Below are the Young's modulus, Poisson's ratio, volume per atom and Debye temperature of 11 crystals of space group C2/m. All values come from MACE-MPA-0 calculations run in MACE 0.3.16.

<table>
<tr><th>crystal</th><th>Young's modulus (GPa)</th><th>Poisson's ratio</th><th>volume per atom (Å³)</th><th>elastic Debye temperature (K)</th></tr>
<tr><td>Al5Ni</td><td>72.76</td><td>0.3807</td><td>14.850</td><td>369</td></tr>
<tr><td>Li4MgPbO4</td><td>94.71</td><td>0.2808</td><td>12.146</td><td>417</td></tr>
<tr><td>TaNbP2</td><td>167.34</td><td>0.3106</td><td>16.282</td><td>359</td></tr>
<tr><td>VW2Ge6</td><td>287.80</td><td>0.1834</td><td>15.249</td><td>454</td></tr>
<tr><td>La2AlFeO6</td><td>181.04</td><td>0.3138</td><td>11.866</td><td>480</td></tr>
<tr><td>Ge4TeSeS2</td><td>78.54</td><td>0.2773</td><td>22.450</td><td>286</td></tr>
<tr><td>LaYRu4Sb4</td><td>88.88</td><td>0.3678</td><td>21.391</td><td>234</td></tr>
<tr><td>Ta6WC7</td><td>510.95</td><td>0.2802</td><td>11.082</td><td>552</td></tr>
<tr><td>Ti5NbN6</td><td>376.01</td><td>0.2550</td><td>9.756</td><td>780</td></tr>
<tr><td>Co2NiIrSi8</td><td>142.74</td><td>0.3660</td><td>13.698</td><td>414</td></tr>
<tr><td>K4AgAuBi2</td><td>21.80</td><td>0.2976</td><td>36.413</td><td>130</td></tr>
</table>

Crystals with a larger volume per atom mostly have a lower Debye temperature. VW2Ge6 departs from this pattern relative to Co2NiIrSi8. Its volume per atom is larger, 15.249 Å³ against 13.698 Å³, while its Debye temperature is higher, 454 K against 414 K.

The calculations do not settle which of these crystals can actually be made. Some of them exist only on paper.